Computed values for crystals of four elements: elastic constant C44, longitudinal speed of sound and Young's modulus

This table gives calculated values of the elastic constant C44, longitudinal speed of sound and Young's modulus for 8 crystals of four elements. The calculations were carried out with MACE-MPA-0 in MACE 0.3.16.

\begin{tabular}{lrrrr}
\hline
crystal & structure & C44 (GPa) & longitudinal speed of sound (km/s) & Young's modulus (GPa) \\
\hline
SrTiRu2Si2 & P4mm & 12 & 4.4 & 73.64 \\
BeAg2PbSe4 & I-4 & 15 & 3.3 & 33.08 \\
CaNb2PbO6 & P4/mmm & 28 & 6.1 & 138.44 \\
CsNaNb2O6 & P4/mmm & 79 & 7.4 & 236.76 \\
Ba2TaFeO6 & P4/mmm & 84 & 5.9 & 203.78 \\
Sr2TiSnO6 & Fm-3m & 88 & 7.0 & 230.71 \\
TiNb2CN2 & I4mm & 107 & 8.2 & 364.72 \\
ZrHfWN3 & P3m1 & 128 & 5.8 & 264.96 \\
\hline
\end{tabular}

As a rule, though not without exceptions, the crystals whose elastic constant C44 is higher are also those whose Young's modulus is higher. Not every pair follows this rule. With 15 GPa against 12 GPa, BeAg2PbSe4 has a higher elastic constant C44 than SrTiRu2Si2, but its Young's modulus is lower: 33.08 GPa compared with 73.64 GPa. The Young's modulus ranges from 33.08 GPa for BeAg2PbSe4 to 364.72 GPa for TiNb2CN2.